Here you find 10 point defects in crystals that contain titanium with their change in volume per atom, distance to the site's neighbours and density of states near the Fermi level, each calculated with HSEsol in the unnamed code.

```
crystal  crystal structure                      defect  change in volume (%)  mean distance to neighbours (Å)  DOS within 0.4 eV of the Fermi level (states/eV per atom)
Ti5Sn3            P6_3/mcm  Ge-doped, cell of 32 atoms                 −1.17                            2.793                                                      0.494
TiS              NiAs type  Sn-doped, cell of 36 atoms                  3.40                            2.602                                                      0.414
TiIr3           Cu3Au type  Nb-doped, cell of 32 atoms                  0.48                            2.708                                                      0.479
TiPt3             P6_3/mmc  Pd-doped, cell of 32 atoms                 −0.12                            2.741                                                      0.238
Ti2AlC            P6_3/mmc                    5.56% Sn                  0.31                            2.985                                                      0.269
Ti2Rh               I4/mmm  Mn-doped, cell of 27 atoms                  0.05                            2.874                                                      0.375
Ti2N              I4_1/amd                       25% V                 −3.83                            1.967                                                      0.341
Ti                     hcp                    3.12% Ga                 −0.63                            2.832                                                      0.658
TiAl3           Cu3Au type  Sn-doped, cell of 32 atoms                  1.50                            2.852                                                      0.454
TiC              rock salt  Nb-doped, cell of 54 atoms                  0.46                            2.164                                                      0.106
```

If you sort by density of states near the Fermi level, the changes in volume per atom come out with no clear pattern. The change in volume per atom is largest for Sn-doped TiS, at 3.40 %, and smallest for Ti2N with 25% V, at −3.83 %.